Crystals of four elements: mean nearest-neighbour distance, shear modulus, bulk modulus and formation energy

We calculated the mean nearest-neighbour distance, shear modulus, bulk modulus and formation energy for 9 crystals of four elements with MACE-MPA-0 in MACE, and the results are listed below.

```
crystal             mean nearest-neighbour distance (Å)  shear modulus (GPa)  bulk modulus (GPa)  formation energy (eV/atom)
NaLi3Cu4O4 (Imm2)                                  1.93                 27.8                57.3                       -1.20
Al2Ga2SbP3 (Pm)                                    2.42                 38.1                78.0                       -0.42
ZrHf2TiN4 (Cm)                                     2.22                133.9               263.8                       -1.78
Ca2ScNbO6 (Pmm2)                                   2.03                 35.4                83.3                       -3.13
YAl3Ga2N6 (Cm)                                     1.94                 83.8               156.6                       -1.14
GaInCdS4 (P222)                                    2.38                 18.1                36.2                       -0.63
BaNi2AsP (Cmme)                                    2.49                 28.4                64.7                       -0.72
ZrTiNb2O8 (I4/mmm)                                 2.16                 68.9               254.4                       -2.81
Al2Tl2CoAu (R-3m)                                  2.59                 23.2                43.7                       -0.03
```

Of all the crystals in the table, Al2Tl2CoAu has the highest formation energy, -0.03 eV/atom, and Ca2ScNbO6 has the lowest, -3.13 eV/atom. As a general tendency, the mean nearest-neighbour distance is larger where the formation energy is higher.

NaLi3Cu4O4 and Ca2ScNbO6 go against this. With -1.20 eV/atom, NaLi3Cu4O4 has the higher formation energy (for Ca2ScNbO6 it is -3.13 eV/atom), but the mean nearest-neighbour distance of NaLi3Cu4O4, 1.93 Å, is smaller than that of Ca2ScNbO6, 2.03 Å. We can split the table into two groups: 3 crystals that contain oxygen, with a mean formation energy of -2.38 eV/atom, and the rest, with a mean of -0.79 eV/atom.